The mean nearest-neighbour distance, density and formation energy of 12 crystals that contain antimony are shown below. They were computed with VASP at the HSE06 level. The mean atomic mass is not a calculated result. It follows from the chemical formula.

```
crystal               mean nearest-neighbour distance (Å)  mean atomic mass (u)  density (g/cm³)  formation energy (eV/atom)
B8SbAsP6 (Amm2)                                     1.974                    29            3.909                       −0.29
Mg2Ge2SbAs3 (C2)                                    2.504                    68            4.290                       −0.29
ZnSiSbP (I2_12_12_1)                                2.396                    62            4.438                       −0.13
Al2Ga2Sb3P (Cmm2)                                   2.515                    74            4.580                       −0.30
ZnSiSb2 (I-42d)                                     2.602                    84            5.081                       −0.03
Zn2Ge2Sb3P (C2)                                     2.474                    84            5.324                       −0.09
Ga8Sb7P (P3m1)                                      2.563                    90            5.405                       −0.25
BaCa2PbBiSbS (I4mm)                                 2.911                   112            5.444                       −1.11
ZnGeSb2 (I-42d)                                     2.647                    95            5.532                       −0.07
ZnSnSb2 (I-42d)                                     2.698                   107            5.628                       −0.12
CuSbN2 (I-42d)                                      2.029                    53            6.622                        0.57
RhSbSe (P2_13)                                      2.557                   101            8.569                       −0.79
```

The mean nearest-neighbour distance and the mean atomic mass tend to rise together. A larger mean nearest-neighbour distance usually goes with a higher mean atomic mass. The tendency does not hold for ZnSiSb2 and RhSbSe. The mean nearest-neighbour distance of ZnSiSb2 is larger: 2.602 Å against 2.557 Å. But its mean atomic mass is lower: 84 u against 101 u.

Some of these crystals exist only on paper. Calculations of this kind do not show which of them can be made.